## Volume per atom and Young's modulus calculated for crystals that contain selenium

Listed here are 13 crystals that contain selenium together with their volume per atom and Young's modulus, which were obtained from PET-OMat-S+D3(BJ) calculations in UPET 0.3.1. As for the mean atomic mass, it is fixed by the formula and does not depend on the calculations.

```
crystal	structure	volume per atom (Å³)	mean atomic mass (u)	Young's modulus (GPa)
MnBi2Te2Se2	R-3m	28.4	127	46.57
Sb2TeSe2	C2/m	28.2	106	45.71
La2Se3	R-3m	31.8	103	34.66
Ga2TeSe	P-6m2	27.2	87	43.06
GaIn3Se3S	Cm	27.3	85	42.49
MoSe2	P6_3/mmc	19.8	85	83.40
Sn2Se3S	Cm	25.1	84	48.78
TiSn3Se5S3	Pm	23.5	75	47.78
AlGaIn2Se3S	P3m1	25.9	74	44.85
W2Mo2SeS7	Cm	17.8	72	92.84
Sc2Se3	R-3m	23.5	65	58.99
MgZnSe2	P3m1	24.3	62	51.74
V2Sn2SeS7	P3m1	20.1	54	56.71
```

Across the table, the Young's modulus ranges from 34.66 GPa for La2Se3 to 92.84 GPa for W2Mo2SeS7. There is a general tendency for the Young's modulus to be lower where the volume per atom is larger.

One deviation concerns MnBi2Te2Se2 and Ga2TeSe, where the volume per atom is larger for MnBi2Te2Se2 (28.4 Å³, compared with 27.2 Å³ for Ga2TeSe) but the Young's modulus of MnBi2Te2Se2 (46.57 GPa) is higher than that of Ga2TeSe (43.06 GPa). The crystals MoSe2 and V2Sn2SeS7 have almost the same volume per atom, 19.8 Å³ and 20.1 Å³, but clearly different values of Young's modulus, 83.40 GPa and 56.71 GPa.